Table of maximum zone-centre phonon frequency without LO shift, density and lattice parameter a for crystals with the antifluorite structure

For 8 crystals with the antifluorite structure I ran HSE06 calculations in the unnamed code. The table shows the resulting maximum zone-centre phonon frequency without LO shift, density and lattice parameter a. The mean atomic mass column comes straight from the chemical formula, not from the calculations.

```
crystal  mean atomic mass (u)  max. phonon at Γ, no LO shift (cm⁻¹)  density (g/cm³)  a (Å)
Sn2C                     83.1                                122.20             6.65  6.293
Ag2O                     77.2                                106.60             8.14  5.740
Cu2O                     47.7                                 99.65             7.07  5.122
Cu2C                     46.4                                344.99             7.59  4.956
Al2Co                    37.6                                333.92             4.29  5.590
Ca2C                     30.7                                269.79             2.48  6.271
Mg2C                     20.2                                417.72             2.54  5.414
Li2O                     10.0                                541.63             2.08  4.567
```

Crystals with a higher maximum zone-centre phonon frequency without LO shift mostly have a lower mean atomic mass, though not in every case. I'd point to Sn2C and Cu2O as one exception. The maximum zone-centre phonon frequency without LO shift is 122.20 cm⁻¹ for Sn2C and 99.65 cm⁻¹ for Cu2O, while the mean atomic mass is 83.1 u for Sn2C and 47.7 u for Cu2O, so the mean atomic mass of Sn2C is higher despite its higher maximum zone-centre phonon frequency without LO shift. Of all the entries, Li2O comes out with the highest maximum zone-centre phonon frequency without LO shift (541.63 cm⁻¹), while the lowest maximum zone-centre phonon frequency without LO shift belongs to Cu2O (99.65 cm⁻¹).